## Worked example: formation energy, mean nearest-neighbour distance and density of crystals that contain aluminium

This table gives calculated values of formation energy, mean nearest-neighbour distance and density for 13 crystals that contain aluminium. The calculations were done with PBEsol in VASP. Only the mean atomic mass column was not calculated in this way: it is taken from the formula.

```
crystal       structure  formation energy (eV/atom)  mean nearest-neighbour distance (Å)  density (g/cm³)  mean atomic mass (u)
Al5In3O12            P1                      −2.511                                1.921            5.837                  33.6
Sc4Al3N7            R3m                      −1.719                                2.136            4.271                  25.6
ScAl2GeNO          R-3m                      −1.397                                2.131            4.033                  33.6
Ti2Al6CuPt3        Cmmm                      −0.690                                2.690            8.655                  75.5
Al3Mo3SiGe2          C2                      −0.361                                2.588            6.875                  60.2
AlGa2In2AsP4         Cm                      −0.324                                2.409            4.373                  59.5
AlGa2In2As4P         Cm                      −0.285                                2.457            4.982                  72.7
Al2GaIn3As6       P-4m2                      −0.279                                2.512            5.003                  76.5
Al2Ga3In3As8         Pm                      −0.277                                2.483            5.074                  75.4
AlGa2In2As5          C2                      −0.274                                2.497            5.155                  77.1
TaMn6Al3As3       P-6m2                      −0.246                                2.508            7.725                  62.8
MnAl2B6            C2/m                      −0.130                                1.900            3.967                  19.3
TaAl2            P6_222                      −0.052                                2.706            7.887                  78.3
```

As a rule, crystals with a larger mean nearest-neighbour distance also have a higher density, though there are exceptions. Compared with Al5In3O12, AlGa2In2As4P has the larger mean nearest-neighbour distance (2.457 Å against 1.921 Å), yet its density of 4.982 g/cm³ is lower than the 5.837 g/cm³ of Al5In3O12. The highest density in this table is that of Ti2Al6CuPt3, 8.655 g/cm³, while the lowest is that of MnAl2B6, 3.967 g/cm³. Although Al2Ga3In3As8 and TaMn6Al3As3 are almost level in mean nearest-neighbour distance (2.483 Å against 2.508 Å), the density of Al2Ga3In3As8 is 5.074 g/cm³ and that of TaMn6Al3As3 is 7.725 g/cm³.